Below are the change in volume per atom and substitution energy of 18 point defects in crystals that contain tin. All values were calculated with PBE+D3(BJ) in the unnamed plane-wave code.

\begin{tabular}{lrrrr}
\hline
crystal & crystal structure & defect & change in volume (\%) & substitution energy (eV) \\
\hline
ZnSn3O4 & Pmm2 & Cl-doped, cell of 32 atoms & 5.2 & 1.76 \\
SnO & P4/nmm & P-doped, cell of 32 atoms & 2.3 & 4.83 \\
SnS2 & CdI2 type & Br-doped, +1.6\% biaxial strain in the (0001) plane, cell of 27 atoms & 2.3 & -0.02 \\
SnSeS & P3m1 & Br-doped, cell of 27 atoms & 2.2 & -0.16 \\
Sn4Te3Se2S3 & Pm & Br-doped, cell of 24 atoms & 1.7 & -0.57 \\
HfSn2SeS5 & P3m1 & Te-doped, cell of 36 atoms & 1.2 & 0.77 \\
Sn4Se3S5 & Cm & Sb-doped, cell of 24 atoms & 0.6 & 1.72 \\
GeSnS4 & I4\_1/a & Al-doped, cell of 60 atoms & 0.2 & -0.94 \\
HfNbSnS6 & P3m1 & Zr-doped, cell of 36 atoms & 0.0 & 0.07 \\
TiSnSe2S2 & P3m1 & Ta-doped, cell of 24 atoms & -0.1 & 0.82 \\
HfSnSe2S2 & P3m1 & Sb-doped, cell of 24 atoms & -0.3 & 3.06 \\
NbSnTe4 & P2/m & In-doped, cell of 24 atoms & -0.3 & 0.13 \\
HfSnS4 & P-3m1 & In-doped, cell of 24 atoms & -1.1 & 0.84 \\
MgSnO2 & Pm & Al-doped, cell of 24 atoms & -1.2 & 0.74 \\
ZrSnSe2S2 & P2/m & P-doped, cell of 24 atoms & -1.5 & 1.71 \\
WMo2SnTe8 & Pm & P-doped, cell of 24 atoms & -1.5 & 0.29 \\
Zr2Sn2Se5S3 & Cm & P-doped, cell of 24 atoms & -1.7 & 1.76 \\
TiSnSeS3 & P3m1 & N-doped, +1.6\% biaxial strain in the (0001) plane, cell of 24 atoms & -2.9 & 2.80 \\
\hline
\end{tabular}

Across the table, the change in volume per atom gave no clear indication of the substitution energy. The smallest change in volume per atom in the table belonged to N-doped TiSnSeS3 (-2.9 %), the largest to Cl-doped ZnSn3O4 (5.2 %). For the crystals that contain oxygen, 3 in all, the mean change in volume per atom came to 2.1 %. The others averaged -0.1 %.

We considered neutral defects only, and their energies refer to the pure elements as the source and sink of atoms.